For 6 crystals of space group C222, the lattice parameter c, refractive index and lattice parameter b were calculated with PBEsol, using Quantum ESPRESSO 7.5, and are summarised in the table.

```
crystal,c (Å),long-wavelength refractive index,b (Å)
Ti2GeO6,6.16,1.80,9.67
HfSi2O6,5.97,1.58,9.81
TiSi2O6,5.81,1.66,9.41
Zr2HfTiO8,5.55,2.20,10.39
ZrTi3O8,5.41,2.46,9.88
HfTi3O8,5.41,2.43,9.84
```

For ZrTi3O8, a refractive index of 2.46 is obtained, the highest in the table. The lowest, 1.58, is obtained for HfSi2O6. The refractive index and the lattice parameter c tend to move in opposite directions, a higher refractive index usually being accompanied by a smaller lattice parameter c. An exception is seen for Ti2GeO6 and HfSi2O6: Ti2GeO6 has the higher refractive index of the two (1.80 against 1.58), yet its lattice parameter c is larger (6.16 Å against 5.97 Å).